Formation energy, lattice parameter a and density across crystals with the cubic perovskite structure

Take 13 crystals with the cubic perovskite structure. Their formation energy, lattice parameter a and density, as listed below, were obtained from PET-OMAD-S calculations in UPET. The mean atomic mass is given by the composition. The calculations do not produce it.

| crystal | formation energy (eV/atom) | a (Å) | density (g/cm³) | mean atomic mass (u) |
|---|---|---|---|---|
| YAlRh3 | -0.292 | 4.45 | 8.0 | 84.92 |
| TlHgBr3 | -0.623 | 5.46 | 6.6 | 128.94 |
| LaGaSe3 | -0.814 | 4.96 | 6.1 | 89.11 |
| TlPbBr3 | -0.848 | 5.81 | 5.5 | 130.26 |
| CsPbI3 | -1.121 | 6.24 | 4.9 | 144.16 |
| RbPbI3 | -1.056 | 6.24 | 4.6 | 134.67 |
| RbGeI3 | -0.921 | 5.81 | 4.6 | 107.76 |
| RbSnI3 | -1.011 | 6.11 | 4.3 | 116.98 |
| NaPbI3 | -0.812 | 6.21 | 4.2 | 122.18 |
| KHgCl3 | -1.151 | 5.22 | 4.0 | 69.21 |
| CsSnCl3 | -1.484 | 5.51 | 3.6 | 71.59 |
| KPbCl3 | -1.430 | 5.60 | 3.3 | 70.53 |
| KCdCl3 | -1.444 | 5.16 | 3.1 | 51.57 |

The density and the formation energy tend to move together. A higher density usually comes with a higher formation energy. There can be exceptions. Not every pair follows this. For CsPbI3, the density is 4.9 g/cm³, above the 4.2 g/cm³ of NaPbI3. But the formation energy of CsPbI3 is -1.121 eV/atom, which is lower than the -0.812 eV/atom of NaPbI3.